The table below lists the mean nearest-neighbour distances of 9 crystals that contain silicon, as calculated with GFN1-xTB in tblite. The mean atomic mass is included for reference. It is derived from the composition, not calculated.

```
crystal	mean atomic mass (u)	mean nearest-neighbour distance (Å)
HfSi4GeN8 (Pm)	34.0	1.774
Si4GeC5 (P3m1)	24.5	1.942
Si5Ge3C4 (P3m1)	33.9	2.014
Co4Ni4Si3Ge (Pm)	52.3	2.362
Si7Sn (R3m)	39.4	2.428
SiGe (Cm)	50.4	2.445
SiGe (Imm2)	50.4	2.448
SiGe2Sn (Cm)	73.0	2.473
Si3GeSn4 (Pmm2)	79.0	2.560
```

For most pairs of crystals in the table, the one with the larger mean nearest-neighbour distance also has the higher mean atomic mass. One departure from this pattern concerns SiGe (Cm) and Co4Ni4Si3Ge. The mean nearest-neighbour distance of SiGe (Cm) is larger (2.445 Å against 2.362 Å), while its mean atomic mass is lower (50.4 u against 52.3 u). At the upper end of the mean nearest-neighbour distance values stands Si3GeSn4, with 2.560 Å. At the lower end stands HfSi4GeN8, with 1.774 Å. The mean nearest-neighbour distance hardly distinguishes SiGe (Imm2) (2.448 Å) from SiGe2Sn (2.473 Å), whereas the mean atomic mass does, being 50.4 u for the former and 73.0 u for the latter.